Computed volume per atom, elastic constant C44 and maximum zone-centre phonon frequency without LO shift for crystals that contain zinc

Below are 10 crystals that contain zinc with their volume per atom, elastic constant C44 and maximum zone-centre phonon frequency without LO shift, each calculated with MACE-MPA-0 using MACE 0.3.16.

```
crystal,volume per atom (Å³),C44 (GPa),"max. phonon at Γ, no LO shift (cm⁻¹)"
MgZn4O5 (I-4m2),12.380,66.7,564.45
MgZn3O4 (P3m1),12.349,37.7,544.20
Hf2ZnSi (P4/mmm),17.590,37.6,247.86
MgTi4ZnS8 (F-43m),19.127,35.3,374.05
ZnCdSi2O6 (R3),10.717,26.7,749.39
Zn2HgO3 (P3m1),14.177,16.7,547.83
HfZnCu2Se4 (I-42m),23.672,16.2,225.80
Zn2Cd2TeS3 (P3m1),25.309,12.6,295.99
ZnGaAgPt (F-43m),15.907,11.7,154.57
Zn2TeSe (P-6m2),21.702,4.2,154.19
```

Of all the crystals listed, MgZn4O5 has the highest elastic constant C44 (66.7 GPa) and Zn2TeSe the lowest (4.2 GPa). As a rule, the maximum zone-centre phonon frequency without LO shift is higher where the elastic constant C44 is higher, with some exceptions.

One exception is MgZn3O4, with an elastic constant C44 of 37.7 GPa and a maximum zone-centre phonon frequency without LO shift of 544.20 cm⁻¹, compared with ZnCdSi2O6, with an elastic constant C44 of 26.7 GPa and a maximum zone-centre phonon frequency without LO shift of 749.39 cm⁻¹. Its elastic constant C44 is higher, but its maximum zone-centre phonon frequency without LO shift is lower. Hf2ZnSi and Zn2HgO3 also go against the tendency. The elastic constant C44 of Hf2ZnSi is higher (37.6 GPa against 16.7 GPa), but its maximum zone-centre phonon frequency without LO shift (247.86 cm⁻¹) is lower than that of Zn2HgO3 (547.83 cm⁻¹).